Computed density, volume per atom and band gap for crystals of space group C2

We calculated the density, volume per atom and band gap of 13 crystals of space group C2 using PBE as implemented in CP2K, and the results are collected in the following table. Unlike the other columns, the mean atomic mass was obtained from the formula rather than from the calculations.

\begin{tabular}{lrrrr}
\hline
crystal & density (g/cm³) & volume per atom (Å³) & mean atomic mass (u) & band gap (eV) \\
\hline
Al3Mo3SiGe2 & 6.675 & 14.986 & 60.2 & 0.0 \\
ScTaGePb3 & 10.724 & 23.745 & 153.4 & 0.0 \\
Li4YVO6 & 3.713 & 9.824 & 22.0 & 1.8 \\
ScAlSi2O7 & 3.382 & 10.716 & 21.8 & 4.5 \\
HfSiGe2O8 & 3.764 & 17.641 & 40.0 & 4.2 \\
Cd6TeSe3S2 & 5.144 & 29.675 & 91.9 & 0.5 \\
Sn2CO6 & 4.731 & 13.470 & 38.4 & 1.7 \\
Ge2SnS6 & 3.260 & 25.823 & 50.7 & 1.3 \\
Nb2ZnCdO7 & 4.792 & 14.982 & 43.2 & 3.2 \\
TiNbSi2Ge2 & 6.097 & 15.534 & 57.0 & 0.0 \\
ZrHfTi2Si6Ge2 & 5.931 & 15.847 & 56.6 & 0.0 \\
Au4Br2N3Cl & 8.150 & 20.887 & 102.5 & 0.0 \\
SiSn2PbO8 & 5.712 & 14.552 & 50.1 & 0.3 \\
\hline
\end{tabular}

- Across the table, the band gap generally runs opposite to the density: where the density is higher, the band gap is usually smaller.
- Not all pairs follow the trend. For HfSiGe2O8, the density is higher than for Ge2SnS6 (3.764 g/cm³ against 3.260 g/cm³), while the band gap of HfSiGe2O8 (4.2 eV) is larger than that of Ge2SnS6 (1.3 eV).
- The 6 crystals that contain oxygen have a mean band gap of 2.6 eV, while the remaining ones average 0.3 eV.